# Calculated values of maximum atomic spin moment and maximum gap near the Fermi level for point defects in crystals that contain oxygen

For 6 point defects in crystals that contain oxygen, I calculated the maximum atomic spin moment and maximum gap near the Fermi level with PBE0 as implemented in the unnamed plane-wave code. The results are collected in the following table. All calculations used structures that had previously been relaxed with HSE06.

| crystal | crystal structure | defect | max. spin moment of an atom (μB) | max. gap near the Fermi level (eV) |
|---|---|---|---|---|
| MgAl2O4 | Cmcm | P-doped, cell of 70 atoms | 0.4 | 3.19 |
| Y2O3 | Ia-3 | far pair of Au dopants, cell of 40 atoms | 0.9 | 2.48 |
| InGaZnO4 | R3m | Mn-doped, cell of 28 atoms | 4.3 | 2.40 |
| Sr4SnO6 | R-3c | Bi-doped, cell of 44 atoms | 0.2 | 1.94 |
| AuO | P2_1/c | N-doped, cell of 32 atoms | 0.7 | 1.60 |
| Bi2SeO2 | I4/mmm | Mo-doped, cell of 25 atoms | 1.8 | 1.53 |

For these crystals, knowing the maximum atomic spin moment says little about the maximum gap near the Fermi level. Mn-doped InGaZnO4 has the largest maximum atomic spin moment in the table, at 4.3 μB, while the smallest maximum atomic spin moment, 0.2 μB, belongs to Bi-doped Sr4SnO6.